# Lattice parameter a and density of states at the Fermi level in a set of crystals of space group P4mm

Here we look at 7 crystals of space group P4mm. Their lattice parameter a and density of states at the Fermi level were calculated with PBE, using Quantum ESPRESSO 7.5, and are given in the table.

```json
[
  {"crystal": "YB5C", "a (Å)": 4.147, "DOS at the Fermi level (states/eV per atom)": 0.26},
  {"crystal": "LaB5C", "a (Å)": 4.164, "DOS at the Fermi level (states/eV per atom)": 0.22},
  {"crystal": "ZnCrAlFe", "a (Å)": 3.074, "DOS at the Fermi level (states/eV per atom)": 0.58},
  {"crystal": "ZnCrGaFe", "a (Å)": 3.096, "DOS at the Fermi level (states/eV per atom)": 0.46},
  {"crystal": "BaCaTiNbO6", "a (Å)": 4.022, "DOS at the Fermi level (states/eV per atom)": 0.22},
  {"crystal": "ZnCrInFe", "a (Å)": 3.222, "DOS at the Fermi level (states/eV per atom)": 0.49},
  {"crystal": "TiCoCu2", "a (Å)": 3.080, "DOS at the Fermi level (states/eV per atom)": 0.51}
]
```

The series ZnCrAlFe 0.58 states/eV per atom, ZnCrGaFe 0.46 states/eV per atom, ZnCrInFe 0.49 states/eV per atom swaps one element for the next one down its group, and the density of states at the Fermi level goes up at some steps and down at others. Most of the time, the crystals whose lattice parameter a is larger are the ones whose density of states at the Fermi level is lower. One case that goes against this is YB5C compared with BaCaTiNbO6. With a lattice parameter a of 4.147 Å against 4.022 Å, YB5C has the larger lattice parameter a, but its density of states at the Fermi level of 0.26 states/eV per atom is higher than the 0.22 states/eV per atom of BaCaTiNbO6.